Maximum atomic spin moment and gap between filled and empty levels of point defects in crystals that contain sulfur

For 9 point defects in crystals that contain sulfur I give here the maximum atomic spin moment and gap between filled and empty levels. The values come from my own calculations with PBE, run in VASP.

| crystal | crystal structure | defect | max. spin moment of an atom (μB) | gap between filled and empty levels (eV) |
|---|---|---|---|---|
| MnS | Cmc2_1 | Mn interstitial, cell of 33 atoms | 4.04 | 0.183 |
| Co3Sn2S2 | R-3m | Br-doped, cell of 28 atoms | 0.59 | 0.000 |
| BeS | zinc blende | 3.7% As | 0.25 | 0.000 |
| CdS | wurtzite | 5.56% As, −0.8% biaxial strain in the (0001) plane | 0.23 | 0.000 |
| ZrPtSe2S2 | – | 8.33% I, sheet | 0.22 | 0.176 |
| GaS | – | 12.5% As, sheet | 0.20 | 0.112 |
| Ga2SeS | – | As-doped, sheet, cell of 32 atoms | 0.19 | 0.177 |
| GaInS3 | R3c | Zn-doped, cell of 30 atoms | 0.08 | 0.000 |
| Al2SeS | – | Br-doped, sheet, cell of 36 atoms | 0.02 | 0.000 |

The largest maximum atomic spin moment in the table belongs to the Mn interstitial in MnS (4.04 μB), the smallest to Br-doped Al2SeS (0.02 μB). Between gap between filled and empty levels and maximum atomic spin moment there is no evident link in these data.